This table records the change in volume per atom and distance to the site's neighbours obtained for 12 point defects in crystals that contain tellurium. All values were calculated with LDA in SIESTA.

```
crystal,crystal structure,defect,change in volume (%),mean distance to neighbours (Å)
MoTeS,Cm,25% Bi,7.633,2.97
Mo4Te7Se,Pm,25% Al,3.432,2.74
ZnTe,zinc blende,"Zr-doped, cell of 32 atoms",2.148,2.79
HgTe,zinc blende,"Cl-doped, cell of 32 atoms",-0.232,2.85
Te,P3_121,"I-doped, cell of 27 atoms",-0.292,3.11
WMoTeS3,P3m1,"P-doped, cell of 24 atoms",-0.643,2.43
Mo2TeSe2S,P3m1,12.5% As,-0.879,2.50
CdHgTeS,R3m,"Ag-doped, cell of 28 atoms",-1.094,2.63
W4Te3Se5,Cm,20% P,-1.153,2.38
CdTe,R3m,"25% Cl, +1% biaxial strain in the (111) plane",-1.327,2.75
GeSb2Te4,R3m,"As-doped, cell of 28 atoms",-1.821,2.77
BiSbTeSe2,R3m,25% As,-2.764,3.02
```

The calculated distance to the site's neighbours was largest for I-doped Te (3.11 Å) and smallest for W4Te3Se5 with 20% P (2.38 Å). Comparing change in volume per atom with distance to the site's neighbours for these crystals gave no clear tendency in either direction.